## Calculated mean nearest-neighbour distance, maximum zone-centre phonon frequency without LO shift and minimum optical phonon frequency of crystals that contain antimony

For this exercise I calculated the mean nearest-neighbour distance, maximum zone-centre phonon frequency without LO shift and minimum optical phonon frequency of 15 crystals that contain antimony with LDA, running CP2K, and collected the results in the table below. The formula alone fixes the mean atomic mass, so this column does not depend on the calculations.

```
crystal    structure  mean nearest-neighbour distance (Å)  max. phonon at Γ, no LO shift (cm⁻¹)  mean atomic mass (u)  min. optical phonon at Γ (cm⁻¹)
NiSb       NiAs type                                 2.54                                   267                    90                              138
AlSbPN           R3m                                 2.12                                   605                    48                              114
Al2SbP           R3m                                 2.43                                   420                    52                               75
Al4SbAsP2       Pmm2                                 2.41                                   407                    46                               72
Sb2TeSe2        R-3m                                 2.87                                   191                   106                               60
Sb2Se3          R-3m                                 2.82                                   207                    96                               58
AlIn2Sb2P      I-4m2                                 2.60                                   333                    89                               50
GaAlSb2          R3m                                 2.63                                   325                    85                               47
GaSbTeSe2        R3m                                 2.74                                   199                    95                               45
Al4Sb3As        P3m1                                 2.56                                   360                    69                               43
GaInSb2        P-4m2                                 2.68                                   205                   107                               41
In3Sb2P         Imm2                                 2.62                                   311                   103                               41
In2SbP           R3m                                 2.60                                   303                    96                               40
AlGa3Sb4        P3m1                                 2.62                                   329                    90                               36
In2BSb3        I-4m2                                 2.57                                   466                   101                               34
```

On the whole, mean nearest-neighbour distance falls as maximum zone-centre phonon frequency without LO shift rises in this table, though not in every case. Not every pair fits. The mean nearest-neighbour distance of AlGa3Sb4 is larger than that of NiSb (2.62 Å against 2.54 Å), although the maximum zone-centre phonon frequency without LO shift of AlGa3Sb4 is higher (329 cm⁻¹ against 267 cm⁻¹). I also find an exception in GaAlSb2 and In2SbP. With a higher maximum zone-centre phonon frequency without LO shift than In2SbP (325 cm⁻¹ versus 303 cm⁻¹), GaAlSb2 still has a larger mean nearest-neighbour distance, 2.63 Å versus 2.60 Å. Of all entries, Sb2TeSe2 has the largest mean nearest-neighbour distance, at 2.87 Å, and AlSbPN the smallest, at 2.12 Å.